### Table of effective hole mass and volume per atom for crystals that contain oxygen

Below are the effective hole mass and volume per atom of 9 crystals that contain oxygen, all computed with PBEsol using VASP.

```
crystal            hole mass (mₑ)  volume per atom (Å³)
LiZr2BiO6 (R3)                2.9                13.064
TaVO5 (Cm)                    2.2                12.896
ZrSn2PbO8 (Cmm2)              1.7                12.836
ScInB2O6 (R-3)                1.5                10.237
YScSi3N4O3 (Cmm2)             1.5                11.267
Si3SnO8 (P2/m)                1.3                 8.877
Hf2N2O (C2/c)                 0.7                12.231
Ca8Bi3AsO2 (Amm2)             0.2                25.075
BaCa3Sb2O (I4mm)              0.2                27.579
```

No clear trend connects effective hole mass with volume per atom in this table. At 27.579 Å³, the volume per atom of BaCa3Sb2O is the largest in the table. At 8.877 Å³, that of Si3SnO8 is the smallest.